# Computed change in volume per atom and maximum gap near the Fermi level for a set of point defects in crystals that contain phosphorus

The table below lists the change in volume per atom and maximum gap near the Fermi level of 10 point defects in crystals that contain phosphorus, calculated with PBE in VASP 6.6.1.

| crystal | crystal structure | defect | change in volume (%) | max. gap near the Fermi level (eV) |
|---|---|---|---|---|
| Al5GaP6 | C222 | 20% Si | -2.292 | 1.44 |
| AlGa3As2P2 | Pm | 16.7% Si, +1.6% biaxial strain in the (001) plane | -1.044 | 0.80 |
| B2PN | P-4m2 | 25% S | -0.501 | 0.50 |
| Al2AsP | Pm | Se-doped, cell of 24 atoms | -0.357 | 1.29 |
| AlGa3In2P6 | Cm | 16.7% Cd | -0.268 | 0.79 |
| Al3InSb2AsP | Pmm2 | S-doped, cell of 32 atoms | -0.172 | 0.29 |
| AlInP2 | P-4m2 | 6.25% Ge | 0.955 | 1.16 |
| Al2Ga3As2P3 | Cm | 11.1% Hg | 1.294 | 1.12 |
| Al2B3PN4 | Imm2 | 6.67% Si | 1.521 | 0.89 |
| AlGa2P3 | C222 | Cd-doped, cell of 24 atoms | 1.750 | 1.31 |

The change in volume per atom ranges from -2.292 % for Al5GaP6 with 20% Si to 1.750 % for Cd-doped AlGa2P3. Within this set, the change in volume per atom does not vary in any consistent way with the maximum gap near the Fermi level. Although Se-doped Al2AsP and Cd-doped AlGa2P3 have nearly the same maximum gap near the Fermi level (1.29 eV and 1.31 eV), their change in volume per atom differs markedly (-0.357 % and 1.750 %).